## Table: mean nearest-neighbour distance and surface energy for films with (010) faces that contain silicon

Here we have 16 films with (010) faces that contain silicon. For each one the table gives the mean nearest-neighbour distance and surface energy. These are calculated values, from PBE runs in the unnamed code.

\begin{tabular}{lrrrr}
\hline
crystal & crystal structure & film & mean nearest-neighbour distance (Å) & surface energy (J/m²) \\
\hline
Ba3Al2Si2(010) & Immm & 7.7 Å & 2.924 & 0.734 \\
GdScSi2(010) & Amm2 & 6.3 Å & 2.632 & 1.567 \\
TiSi(010) & Cmmm & 4.2 Å & 2.630 & 1.047 \\
TiSi2(010) & Immm & 11.9 Å & 2.627 & 1.794 \\
Nb3WSi8(010) & Immm & 12.2 Å & 2.580 & 1.921 \\
ZrHfSi2(010) & Pmc2\_1 & 10.6 Å & 2.574 & 2.274 \\
W2MoSi6(010) & Fmmm & 11.8 Å & 2.566 & 2.440 \\
WMoSi2Ge2(010) & Amm2 & 7.0 Å & 2.556 & 1.889 \\
ZrTiSi2(010) & Pmn2\_1 & 20.3 Å & 2.531 & 2.411 \\
HfTiSi2(010) & Pmc2\_1 & 15.4 Å & 2.523 & 2.358 \\
Si3Ge4Sn2C(010) & Imm2 & 4.0 Å & 2.441 & 0.657 \\
PtSi(010) & Pnma & 5.5 Å & 2.397 & 1.393 \\
NiPtSiGe(010) & Pmc2\_1 & 17.9 Å & 2.376 & 1.717 \\
NiPtSi2(010) & Pmn2\_1 & 5.4 Å & 2.335 & 1.719 \\
Mg2ZnSi3N6(010) & Cm & 13.8 Å & 1.779 & 0.877 \\
SiO2(010) & Pna2\_1 & 10.7 Å & 1.601 & 1.870 \\
\hline
\end{tabular}

Now compare surface energy and mean nearest-neighbour distance. In this table there is no clear relation between them. Look at one pair: WMoSi2Ge2(010) and SiO2(010). The surface energy hardly differs (1.889 J/m², 1.870 J/m²). The mean nearest-neighbour distance differs a good deal (2.556 Å, 1.601 Å). For Ba3Al2Si2(010) the mean nearest-neighbour distance is 2.924 Å. No crystal in the table goes above that. For SiO2(010) it is 1.601 Å, and none goes below.